For 12 crystals of space group P-4m2 that contain oxygen, the table gives density, maximum zone-centre phonon frequency without LO shift and mean nearest-neighbour distance. The values come from r2SCAN calculations that I run in VASP.

```
crystal  density (g/cm³)  max. phonon at Γ, no LO shift (cm⁻¹)  mean nearest-neighbour distance (Å)
MgCd3O4              5.8                                   545                                 2.12
LaNbO4               6.5                                   642                                 2.15
LaTaO4               8.5                                   657                                 2.16
YNbO4                5.9                                   658                                 2.09
LuNbO4               8.2                                   658                                 2.07
ZrHfO4               8.3                                   666                                 2.06
ScNbO4               5.3                                   666                                 2.01
YTaO4                8.1                                   675                                 2.10
ScTaO4               7.6                                   692                                 2.02
NbAlO4               5.2                                   744                                 1.90
HfGeO4               8.3                                   751                                 1.93
Al2CO                3.1                                   817                                 1.92
```

MgCd3O4 has the lowest maximum zone-centre phonon frequency without LO shift, 545 cm⁻¹, and Al2CO the highest, 817 cm⁻¹. The maximum zone-centre phonon frequency without LO shift and the mean nearest-neighbour distance mostly run against each other. A higher maximum zone-centre phonon frequency without LO shift usually comes with a smaller mean nearest-neighbour distance.

Compare LaTaO4 with MgCd3O4. The maximum zone-centre phonon frequency without LO shift is 657 cm⁻¹ for LaTaO4 and 545 cm⁻¹ for MgCd3O4. The mean nearest-neighbour distance is 2.16 Å and 2.12 Å. So LaTaO4 has the higher maximum zone-centre phonon frequency without LO shift and yet the larger mean nearest-neighbour distance. Take ScTaO4 692 cm⁻¹, YTaO4 675 cm⁻¹, LaTaO4 657 cm⁻¹: one element moves down its group, and each step lowers the maximum zone-centre phonon frequency without LO shift.